Using VASP 6.6.1 and PBE, we determined the volume per atom, Drude plasma energy and transverse speed of sound of 8 crystals with the Heusler structure. The table summarizes these results.

```
crystal  volume per atom (Å³)  Drude plasma energy (eV)  transverse speed of sound (km/s)
Al2CoIr                  12.8                       4.2                             3.052
Ru2SiAs                  13.7                       6.1                             3.195
CuRh2Sn                  15.0                       4.8                             2.454
FeRu2Sn                  15.0                       4.3                             2.915
TiNbRu2                  15.3                       4.5                             2.700
TiTaRu2                  15.3                       4.9                             2.515
ScInNi2                  15.5                       5.2                             2.658
SrCaCd2                  31.1                       5.0                             1.830
```

The volume per atom ranged from 12.8 Å³ for Al2CoIr to 31.1 Å³ for SrCaCd2. Across the table, the volume per atom mostly decreased where the transverse speed of sound increased. Against this tendency, the transverse speed of sound of TiNbRu2 (2.700 km/s) exceeded that of CuRh2Sn (2.454 km/s), while the volume per atom of TiNbRu2, at 15.3 Å³, was larger than that of CuRh2Sn, at 15.0 Å³.